# Crystals of space group P2/m that contain palladium compared by lattice parameter b, density and volume per atom

For 9 crystals of space group P2/m that contain palladium, the lattice parameter b, density and volume per atom were calculated with PBEsol in Quantum ESPRESSO. The results are listed in the table below. No calculation is involved in the mean atomic mass, which follows from the composition given by the formula.

```
crystal       b (Å)  density (g/cm³)  mean atomic mass (u)  volume per atom (Å³)
AuPd          2.817             16.0                   152                15.743
NiPdSe4       3.641              7.3                    80                18.193
NiPdTe4       3.936              8.1                   113                22.958
Ni7Pd         2.518              9.8                    65                10.999
Au3Pd2Si3Sb2  2.970             10.3                   113                18.176
NiPdTe2Se2    3.790              7.7                    96                20.867
FeNiPdPt      2.686             13.2                   104                13.042
Cu2Au3Pd2Si3  2.840             11.1                   102                15.151
CoNiPdPt      2.661             13.5                   105                12.903
```

The volume per atom ranges from 10.999 Å³ for Ni7Pd to 22.958 Å³ for NiPdTe4. As a rule, a larger lattice parameter b goes with a larger volume per atom, though not in every case. The tendency does not hold for Cu2Au3Pd2Si3 and AuPd. The lattice parameter b of Cu2Au3Pd2Si3, 2.840 Å, is larger than that of AuPd, 2.817 Å, but its volume per atom, 15.151 Å³, is smaller than the 15.743 Å³ of AuPd. Whether every crystal listed here can actually be made is not settled by such calculations, and some are known only on paper.